**Computed band gap, density and Fermi velocity for crystals that contain cadmium**

The table below gives the band gap, density and Fermi velocity of 9 crystals that contain cadmium. All values were obtained from vdW-DF-C09 calculations carried out in SIESTA.

<table>
<tr><th>crystal</th><th>structure</th><th>band gap (eV)</th><th>density (g/cm³)</th><th>mean Fermi velocity (×10⁵ m/s)</th></tr>
<tr><td>TiCd</td><td>P4/nmm</td><td>0.000</td><td>7.298</td><td>3.595</td></tr>
<tr><td>CdSnSb2</td><td>P3m1</td><td>0.000</td><td>5.628</td><td>3.308</td></tr>
<tr><td>InCd2Ag</td><td>F-43m</td><td>0.000</td><td>9.106</td><td>13.072</td></tr>
<tr><td>CdCuO2</td><td>P4/mmm</td><td>0.000</td><td>7.562</td><td>5.872</td></tr>
<tr><td>CrCdO2</td><td>P4/mmm</td><td>0.000</td><td>6.862</td><td>2.470</td></tr>
<tr><td>MgCdAg2</td><td>Heusler</td><td>0.000</td><td>8.115</td><td>13.931</td></tr>
<tr><td>Ti2Cd</td><td>I4/mmm</td><td>0.000</td><td>6.519</td><td>2.859</td></tr>
<tr><td>Cd2Si</td><td>antifluorite</td><td>0.000</td><td>6.421</td><td>9.618</td></tr>
<tr><td>CdAg</td><td>CsCl type</td><td>0.000</td><td>10.103</td><td>14.846</td></tr>
</table>

The Fermi velocity and the density broadly increase together across the table. This tendency is not without exceptions. CdSnSb2 has a higher Fermi velocity than CrCdO2 (3.308 ×10⁵ m/s against 2.470 ×10⁵ m/s), yet its density is lower (5.628 g/cm³ against 6.862 g/cm³). The highest density in the table is that of CdAg (10.103 g/cm³), and the lowest is that of CdSnSb2 (5.628 g/cm³).